### Calculated gap between filled and empty levels and maximum atomic spin moment of aluminium vacancies

The table below lists the gap between filled and empty levels and maximum atomic spin moment of 8 aluminium vacancies, all calculated with mBJ in VASP 6.6.1. These calculations start from structures that had already been relaxed with r2SCAN.

```
crystal  crystal structure                                      defect  gap between filled and empty levels (eV)  max. spin moment of an atom (μB)
Al2GaN3                 Cm  Al vacancy (site 4 of 4), cell of 35 atoms                                     0.764                              0.55
InAlN2                P3m1                Al vacancy, cell of 35 atoms                                     0.402                              0.54
Al5InN6                 Cm  Al vacancy (site 4 of 5), cell of 35 atoms                                     0.795                              0.54
Al2O3                 C2/m  Al vacancy (4-fold site), cell of 29 atoms                                     2.687                              0.77
Al2InN3             Cmc2_1  Al vacancy (site 1 of 2), cell of 23 atoms                                     1.155                              0.58
AlGa2N3               Imm2                Al vacancy, cell of 29 atoms                                     0.945                              0.54
AlP               wurtzite                Al vacancy, cell of 35 atoms                                     0.506                              0.34
Al4GeO8               C2/m  Al vacancy (4-fold site), cell of 25 atoms                                     2.577                              0.79
```

On the whole, the maximum atomic spin moment and the gap between filled and empty levels go up together: a larger maximum atomic spin moment tends to come with a larger gap between filled and empty levels. The Al vacancy in Al2GaN3 and the Al vacancy in AlGa2N3 do not follow this. The maximum atomic spin moment of the Al vacancy in Al2GaN3 is larger (0.55 μB versus 0.54 μB), but its gap between filled and empty levels of 0.764 eV is smaller than the 0.945 eV of the Al vacancy in AlGa2N3.